## Band gap and volume per atom of crystals that contain calcium: calculated values

This table collects band gap and volume per atom for 11 crystals that contain calcium, all obtained from LDA calculations in VASP.

```
crystal     structure  band gap (eV)  volume per atom (Å³)
Ca2P             R-3m            0.0                 32.18
CaTe        CsCl type            0.0                 27.85
CaSi2            R-3m            0.0                 20.73
CaSi6            Cmcm            0.0                 17.91
Ba3CaO8           R-3            2.5                 16.25
Sr2CaPb3O9       Cmmm            0.0                 14.68
KCaHfNbO6       F-43m            2.5                 12.75
CaLiHfNbO6      F-43m            2.5                 12.51
CaPbH4          P-6m2            0.0                 10.93
CaCo2O4          Cmcm            0.0                  9.07
CaGeH4          P-6m2            0.0                  8.94
```

Sorting by volume per atom gives no clear ordering of the band gap.

Calculations of this kind say nothing about whether each crystal can be made, and some of these crystals exist only on paper.